## Computed volume per atom, density and formation energy for crystals of space group P4/mmm

Below are calculated values for 9 crystals of space group P4/mmm. The table gives the volume per atom, density and formation energy, computed with PBEsol in the unnamed plane-wave code. The mean atomic mass column is not computed. It is fixed by the chemical formula.

<table>
<tr><th>crystal</th><th>volume per atom (Å³)</th><th>mean atomic mass (u)</th><th>density (g/cm³)</th><th>formation energy (eV/atom)</th></tr>
<tr><td>CoRu7</td><td>13.0</td><td>95.8</td><td>12.245</td><td>0.1333</td></tr>
<tr><td>InNi2Au</td><td>14.1</td><td>107.3</td><td>12.593</td><td>-0.1284</td></tr>
<tr><td>Cd3SnTe2S2</td><td>24.6</td><td>96.9</td><td>6.552</td><td>-0.3305</td></tr>
<tr><td>Ga3Co2Ir</td><td>12.3</td><td>86.5</td><td>11.724</td><td>-0.3498</td></tr>
<tr><td>GaPd5P</td><td>14.5</td><td>90.4</td><td>10.378</td><td>-0.6112</td></tr>
<tr><td>NaTlPb2I6</td><td>47.8</td><td>140.3</td><td>4.874</td><td>-0.7279</td></tr>
<tr><td>Sr2CrHgS4</td><td>26.7</td><td>69.5</td><td>4.318</td><td>-1.1416</td></tr>
<tr><td>SrHfAl2O6</td><td>9.9</td><td>41.6</td><td>6.957</td><td>-3.0030</td></tr>
<tr><td>BaSrZr2O6</td><td>14.3</td><td>50.3</td><td>5.827</td><td>-3.3521</td></tr>
</table>

Crystals with a higher density mostly have a higher formation energy as well. GaPd5P and Cd3SnTe2S2 go against this. GaPd5P has a higher density (10.378 g/cm³ against 6.552 g/cm³), yet its formation energy is lower (-0.6112 eV/atom against -0.3305 eV/atom).

The calculations give no answer on whether all these crystals can be made. Some of them are only hypothetical.